Table of density of states near the Fermi level, formation energy and mean nearest-neighbour distance for crystals of space group Pm that contain sulfur

For 6 crystals of space group Pm that contain sulfur, the density of states near the Fermi level, formation energy and mean nearest-neighbour distance were calculated with r2SCAN+D3(BJ) in VASP and are given in the table.

| crystal | DOS within 0.2 eV of the Fermi level (states/eV per atom) | formation energy (eV/atom) | mean nearest-neighbour distance (Å) |
|---|---|---|---|
| TiSnSe3S | 0.2 | -0.858 | 2.54 |
| ZrTaSe2S2 | 0.4 | -1.369 | 2.53 |
| TaSnSe2S2 | 0.4 | -0.755 | 2.52 |
| Pt2Se3S | 0.1 | -0.453 | 2.46 |
| ReMoS4 | 0.5 | -0.735 | 2.38 |
| PtMoSeS3 | 0.5 | -0.287 | 2.37 |

On the whole, as mean nearest-neighbour distance rises, formation energy falls, with some departures. TiSnSe3S and ZrTaSe2S2 do not fit. The mean nearest-neighbour distance is larger for TiSnSe3S (2.54 Å against 2.53 Å), while the formation energy of TiSnSe3S is higher (-0.858 eV/atom against -1.369 eV/atom).